## Values of mean nearest-neighbour distance and surface energy for films with (101) faces that contain oxygen

Calculated mean nearest-neighbour distance and surface energy are given here for 15 films with (101) faces that contain oxygen. The method is MACE-MPA-0, and the program is MACE.

```
crystal         crystal structure    film  mean nearest-neighbour distance (Å)  surface energy (J/m²)
Bi2TeO2(101)               I4/mmm  11.5 Å                               2.4299                    0.4
Cu2GeO4(101)                I-42m   4.1 Å                               1.8010                    0.4
Gd2BiO2(101)               I4/mmm  11.2 Å                               2.4363                    0.8
HfO2(101)                P4_2/nmc   8.8 Å                               2.0794                    1.0
CuO(101)                 P4_2/mmc  12.6 Å                               1.9083                    0.5
Zr4HfO10(101)                I4/m   8.5 Å                               2.0534                    0.8
Sr3Al2O6(101)              I4/mmm  11.0 Å                               2.0404                    0.8
Ba2YCu3O6(101)             P4/mmm  11.1 Å                               2.0407                    0.8
ZrSO(101)                  P4/nmm   9.3 Å                               2.2868                    1.1
SiO2(101)                  rutile   9.0 Å                               1.6942                    1.7
Bi2SeO2(101)               I4/mmm   3.7 Å                               2.3203                    0.3
Ce2BiO2(101)               I4/mmm   7.6 Å                               2.4593                    0.7
WO3(101)                   P4/ncc   6.6 Å                               1.8204                    0.8
CO2(101)                 P4_12_12   9.9 Å                               1.3122                   -0.3
Sm2SbO2(101)               I4/mmm   3.7 Å                               2.4011                    0.7
```

At 1.7 J/m², SiO2(101) has the highest surface energy in the table. At the other end stands CO2(101), with -0.3 J/m². The mean nearest-neighbour distance does not follow the surface energy in any clear way here.